## Calculated volume per atom, density and effective electron mass for crystals of space group Pmm2

The table below lists the volume per atom, density and effective electron mass of 9 crystals of space group Pmm2, all calculated with PBE in GPAW.

```
crystal	volume per atom (Å³)	density (g/cm³)	electron mass (mₑ)
Li2Ag2BrCl3	20.81	4.1	0.370
Ba2TiSnO6	13.97	6.4	0.360
BaSrTiSnO6	13.56	6.0	0.559
YAgSO	18.96	5.4	0.472
ZrSnPb2O6	14.51	8.2	0.466
Cd4TeS3	28.10	5.0	0.086
CsLuTeSe	47.03	4.5	0.413
ZrHf2TiO8	11.07	7.8	1.322
Na3LiC4	16.57	1.6	0.822
```

ZrSnPb2O6 has the highest density in the table at 8.2 g/cm³, and Na3LiC4 the lowest at 1.6 g/cm³. As a rule, though with exceptions, the volume per atom is smaller where the density is higher. Cd4TeS3 and Na3LiC4 go against this. Cd4TeS3 has the higher density of the two (5.0 g/cm³ against 1.6 g/cm³), yet its volume per atom is larger: 28.10 Å³ against 16.57 Å³. Density is mean atomic mass over volume per atom. For Cd4TeS3 the volume per atom is larger than for Na3LiC4, but the mean atomic mass is higher too, 84 u against 15 u, and by enough to make Cd4TeS3 the denser of the two. Averaged over the 5 crystals that contain oxygen, the density is 6.8 g/cm³. For the rest it is 3.8 g/cm³. PBE usually gives volumes slightly larger than measured, so the densities come out slightly too low. Keep in mind that some of these crystals exist only on paper. Calculations of this kind don't show which ones can be made.